Calculated density and formation energy of crystals that contain tellurium

The table below lists the density and formation energy of 8 crystals that contain tellurium. All values were calculated with revTPSS in VASP 6.6.1.

| crystal | structure | density (g/cm³) | formation energy (eV/atom) |
|---|---|---|---|
| CdPb4Te4Se | R3m | 8.0 | -0.3940 |
| Hg3PbTe4 | P-43m | 7.1 | -0.0658 |
| Ge4TeSe2S | P4/mmm | 5.6 | -0.1758 |
| Sr2ZnTeO6 | Fm-3m | 6.1 | -2.0598 |
| Li2HfTeO6 | R3 | 6.5 | -2.1864 |
| Pb3Te2Se | I4/mmm | 8.1 | -0.4261 |
| MgHg3Te4 | P-43m | 6.7 | -0.2901 |
| Hg4Te3Se | P-43m | 7.7 | -0.1062 |

The density spans a range from 5.6 g/cm³ for Ge4TeSe2S up to 8.1 g/cm³ for Pb3Te2Se, which mark the lowest and highest values in the set. The density does not appear to depend in any clear way on the formation energy for these crystals. For the 3 entries that contain lead, the density averages 7.7 g/cm³. For all other entries the average is 6.5 g/cm³.